## Band gaps for a set of crystals of space group Fm-3m that contain oxygen

For 20 crystals of space group Fm-3m that contain oxygen I calculated the band gaps with rSCAN, running the calculations in VASP 6.6.1. The table lists the results. Before these calculations, the crystal structures were relaxed with r2SCAN. The mean atomic mass is not a result of the calculations. It follows directly from each formula.

```
crystal    band gap (eV)  mean atomic mass (u)
SrCaTi2O6           2.28                  31.9
SrCaZr2O6           3.86                  40.6
SrCaNb2O6           0.00                  41.0
Ca2AlBiO6           1.22                  41.2
RbLaV2O6            0.00                  42.2
BaCaZr2O6           3.78                  45.6
ZrTiSn2O6           2.13                  47.3
Ba2ZrTiO6           2.79                  51.0
Sr2NiWO6            2.40                  51.4
Sr2TiPbO6           2.30                  52.6
Sr2GePbO6           0.00                  55.1
Sr2PdWO6            0.00                  56.1
SrCaHf2O6           4.27                  58.1
Sr2SnPbO6           0.46                  59.7
BaCaHf2O6           4.20                  63.0
ZrTiPb2O6           2.74                  64.9
Sr2HfPbO6           3.18                  65.7
Ba3WO6              3.12                  69.2
TiTaPb2O6           0.00                  73.9
AlPb2BiO6           0.54                  74.6
```

The band gap rises at each step along SrCaTi2O6 2.28 eV, SrCaZr2O6 3.86 eV, SrCaHf2O6 4.27 eV, where one element moves down its group. Across this table, the band gap shows no clear dependence on the mean atomic mass. SrCaZr2O6 and Ca2AlBiO6 have nearly the same mean atomic mass (40.6 u and 41.2 u), but clearly different band gap: 3.86 eV against 1.22 eV. The 3 crystals that contain hafnium have a mean band gap of 3.88 eV, the others one of 1.62 eV.